## Crystals that contain nitrogen, mean nearest-neighbour distance, density and formation energy

The numbers in this table are calculated, not measured: mean nearest-neighbour distance, density and formation energy for 10 crystals that contain nitrogen, from AM05 runs in SIESTA.

```
crystal    structure  mean nearest-neighbour distance (Å)  density (g/cm³)  formation energy (eV/atom)
ZrHf3N4         Pmmm                               2.2443           12.297                       -2.04
Hf4CN          I-4m2                               2.2207           13.063                       -1.06
ZrTaN2          C2/m                               2.2060           11.266                       -1.72
ZrHfTi2N4       P2/m                               2.1644            8.332                       -2.05
TiTa3N2         P3m1                               2.1352           13.296                       -1.20
SrGaNO2       P4/mmm                               2.1281            5.458                       -1.19
ZrMo5N6         C2/m                               2.1242            8.870                       -0.72
Ga2PN           P3m1                               2.0771            4.844                       -0.26
Al4PN3         P-43m                               1.9983            2.950                       -0.96
Al2GaInN4      P-4m2                               1.9462            5.127                       -0.87
```

Of all crystals in the table, ZrHf3N4 has the largest mean nearest-neighbour distance (2.2443 Å) and Al2GaInN4 the smallest mean nearest-neighbour distance (1.9462 Å). Density and mean nearest-neighbour distance tend to go up together here: where the density is higher, the mean nearest-neighbour distance is mostly larger as well. Not every pair follows it. For TiTa3N2 the density is 13.296 g/cm³ and for ZrHf3N4 it is 12.297 g/cm³, but the mean nearest-neighbour distance of TiTa3N2 (2.1352 Å) is smaller than that of ZrHf3N4 (2.2443 Å).